Here the calculated mean nearest-neighbour distance and density are shown for 16 crystals of space group C2/m. The values come from PBEsol calculations carried out in VASP 6.6.1. The mean atomic mass follows from the formula of each crystal, so it is known before any calculation is run.

```
crystal	mean nearest-neighbour distance (Å)	mean atomic mass (u)	density (g/cm³)
ZnPb4Te5	3.0391	153	8.19
SiSnPb	2.5909	118	7.20
SnPb4S5	2.9133	111	7.28
Zn3Sn2Te5	2.8543	107	6.89
HfWN2	2.2007	98	15.08
LaLuO3	2.2519	72	8.35
Fe6Co4NiPt	2.4378	69	10.04
TaNb2C3	2.2193	67	10.16
Fe3Ni2	2.3995	57	8.68
Sn2SO5	1.7679	44	4.97
NaVS2	2.5014	35	3.37
Li3In2CoO6	2.0099	34	5.62
Na5ReO6	2.0763	33	4.58
KCrO2	2.1671	31	4.36
NaFeO2	2.0856	28	4.43
VO2	1.8048	28	4.15
```

In this table, a higher density mostly goes along with a higher mean atomic mass. This does not hold for TaNb2C3 and SiSnPb. Although TaNb2C3 has the higher density of the two (10.16 g/cm³ against 7.20 g/cm³), its mean atomic mass is lower, at 67 u against 118 u. With a volume per atom of 27.223 Å³ against 10.970 Å³ for TaNb2C3, the atoms of SiSnPb take up more room. This is why SiSnPb is the less dense of the two even though its atoms are heavier, since density is the mean atomic mass divided by the volume per atom. The 3 crystals that contain sodium have a mean density of 4.13 g/cm³, against 7.77 g/cm³ for the rest.